Crystals of space group R-3: Young's modulus, elastic constant C12 and elastic constant C13

We run MACE 0.3.16 with MACE-MPA-0 on 7 crystals of space group R-3 and report their calculated Young's modulus, elastic constant C12 and elastic constant C13 in the table.

| crystal | Young's modulus (GPa) | C12 (GPa) | C13 (GPa) |
|---|---|---|---|
| Sc2TeO6 | 88 | 36 | -10 |
| CaLi2Si2O6 | 34 | 47 | 2 |
| Na2TaNbO6 | 140 | 68 | 81 |
| LiNbO3 | 81 | 72 | 21 |
| CaLa2MnO6 | 108 | 90 | 77 |
| MgZrB2O6 | 184 | 95 | 71 |
| ZnSiO3 | 151 | 143 | 72 |

MgZrB2O6 shows the highest Young's modulus in the table (184 GPa), while CaLi2Si2O6 shows the lowest (34 GPa). Where the Young's modulus is higher, the elastic constant C12 is usually higher too. One exception involves Sc2TeO6 and CaLi2Si2O6. The Young's modulus of Sc2TeO6 is higher (88 GPa against 34 GPa), but its elastic constant C12 is lower (36 GPa against 47 GPa).